Using Elk, the band gaps of 12 crystals of space group R3m were calculated with LDA. The results are tabulated below. The crystal structures had been relaxed beforehand with PBEsol. Unlike the other columns, the mean atomic mass follows from the formula alone.

| crystal | mean atomic mass (u) | band gap (eV) |
|---|---|---|
| SiSnC2 | 43 | 0.947 |
| BaTiO3 | 47 | 2.288 |
| ZnGaPS | 50 | 1.649 |
| MgGeSeS | 52 | 0.817 |
| WSiC2 | 59 | 0.000 |
| SrHfO3 | 63 | 3.714 |
| AlInAs2 | 73 | 0.385 |
| InAgSeS | 83 | 0.000 |
| In2AsP | 84 | 0.000 |
| CdSnSeS | 86 | 0.000 |
| MgPbSeS | 86 | 0.669 |
| HgPbTeSe | 154 | 0.000 |

In general, the mean atomic mass is lower where the band gap is larger. One exception is given by MgPbSeS and WSiC2, with values of band gap of 0.669 eV and 0.000 eV and values of mean atomic mass of 86 u and 59 u. Here the crystal with the larger band gap, MgPbSeS, has the higher mean atomic mass.